The table lists the band gaps of 10 crystals of space group P2/m that contain oxygen, calculated with r2SCAN+rVV10 in VASP. The crystal structures had been relaxed with PBEsol before these calculations. The mean atomic mass column followed directly from each formula and was not calculated.

| crystal | band gap (eV) | mean atomic mass (u) |
|---|---|---|
| TaVO5 | 0.761 | 45 |
| ScInCu2O4 | 1.677 | 44 |
| AlInCu2O4 | 1.391 | 42 |
| V3WO8 | 0.000 | 39 |
| Ge3SnO8 | 1.867 | 39 |
| Nb2O5 | 2.092 | 38 |
| HfTi2VO8 | 0.365 | 38 |
| V3MoO8 | 0.000 | 31 |
| SiGe3O8 | 2.946 | 31 |
| Ti3NbO8 | 0.000 | 30 |

No clear relation between the band gap and the mean atomic mass appeared in this table. The 4 crystals that contain vanadium had a mean band gap of 0.281 eV. The others had a mean of 1.662 eV.